### Density and formation energy computed for crystals that contain silicon

This table holds density and formation energy for 9 crystals that contain silicon, each obtained from MACE-MPA-0 calculations run in MACE.

| crystal | structure | density (g/cm³) | formation energy (eV/atom) |
|---|---|---|---|
| HfSi2GeO8 | I-4m2 | 5.88 | −2.644 |
| HfSi2GeO8 | R3m | 2.84 | −2.732 |
| Ca12SiSn3O4 | Im-3m | 3.39 | −1.652 |
| LuTaSi2O8 | I-4m2 | 6.75 | −3.155 |
| V4Ni4Si3Sn | P-43m | 6.12 | −0.223 |
| Cu4SiGeS6 | P1 | 4.15 | −0.389 |
| ZnSiO3 | Imm2 | 5.13 | −2.198 |
| SiGe3Sn2N8 | C2 | 5.61 | −0.109 |
| CoNiRu2Si8 | C2/m | 5.36 | −0.377 |

Density and formation energy look unrelated across these entries. The density ranges from 2.84 g/cm³ for HfSi2GeO8 (R3m) to 6.75 g/cm³ for LuTaSi2O8.